## Minimum direct gap, ionisation energy and electron affinity of films that contain gallium

This covers 7 films that contain gallium. For each one the table gives minimum direct gap, ionisation energy and electron affinity, calculated with revPBE+D3(BJ) in GPAW. The structures were relaxed first, with PBE. These calculations used them as they were.

```
crystal         crystal structure    film  minimum direct gap (eV)  ionisation energy (eV)  electron affinity (eV)
GaAlP2(11-20)                P3m1   5.8 Å                    1.502                     5.7                    4.44
Ga3AlN4(11-20)               P3m1   8.0 Å                    1.873                     5.6                    3.74
GaN(10-10)               wurtzite   5.6 Å                    2.067                     5.6                    3.70
AlGa5P6(010)                   Cm  17.5 Å                    1.573                     5.4                    4.14
GaCuPCl(11-20)                R3m   7.7 Å                    1.941                     5.1                    3.31
GaInAsP(11-20)                R3m   6.2 Å                    0.905                     5.1                    4.46
Ga2AsN(11-20)                 R3m   7.3 Å                    0.602                     4.8                    4.31
```

If you sort by electron affinity, the minimum direct gap mostly drops as you go. A larger electron affinity tends to mean a smaller minimum direct gap. Compare GaAlP2(11-20) with Ga2AsN(11-20). GaAlP2(11-20) has a larger electron affinity (4.44 eV against 4.31 eV). Its minimum direct gap, though, is larger: 1.502 eV against 0.602 eV.